## Table of maximum shift of a host atom, outward shift of the neighbours and defect formation energy for selenium vacancies

Calculations with PET-OMat-S+D3(BJ) in UPET were carried out for 13 selenium vacancies, and the resulting maximum shift of a host atom, outward shift of the neighbours and defect formation energy are tabulated below.

```
crystal      crystal structure                                               defect  max. shift of a host atom (Å)  mean outward shift of neighbours (Å)  defect formation energy (eV)
CaSeO4                  I4_1/a                         Se vacancy, cell of 23 atoms                           1.20                                 -0.36                           6.2
Ga3In5Se5S3                 Cm           Se vacancy (site 4 of 5), cell of 31 atoms                           0.90                                  0.15                           2.6
GaInAg2Se4                 I-4                         Se vacancy, cell of 31 atoms                           0.82                                  0.03                           2.1
Cd6TeSe2S3                  Cm           Se vacancy (site 1 of 2), cell of 35 atoms                           0.69                                 -0.35                           2.3
Sn2Se3S                   P3m1           Se vacancy (site 2 of 3), cell of 23 atoms                           0.60                                  0.03                           1.4
Sb2Se3                    Pnma           Se vacancy (2-fold site), cell of 39 atoms                           0.18                                 -0.16                           1.2
W2MoSe2S4                   Cm  Se vacancy (next to 1 Mo and 2 W), cell of 26 atoms                           0.10                                 -0.01                           3.0
W3MoSe7S                  P3m1           Se vacancy (site 2 of 7), cell of 35 atoms                           0.07                                 -0.07                           3.4
Hf4TeSe6S                   Pm           Se vacancy (site 2 of 6), cell of 23 atoms                           0.07                                  0.04                           3.7
MoSeS                    P-3m1                         Se vacancy, cell of 23 atoms                           0.05                                 -0.01                           3.0
WMo3Se8                  P-6m2           Se vacancy (site 4 of 4), cell of 47 atoms                           0.05                                 -0.02                           3.3
HfSeS                    P-3m1                         Se vacancy, cell of 23 atoms                           0.04                                  0.04                           3.5
WMoSe4                   P-6m2          Se vacancy (next to 3 Mo), cell of 23 atoms                           0.04                                 -0.02                           3.3
```

No clear relation between the outward shift of the neighbours and the maximum shift of a host atom is seen in this table. The outward shift of the neighbours ranges from -0.36 Å for the Se vacancy in CaSeO4 to 0.15 Å for the Se vacancy in Ga3In5Se5S3. With atoms exchanged with the pure elements as reference, the energies of the neutral defects are given.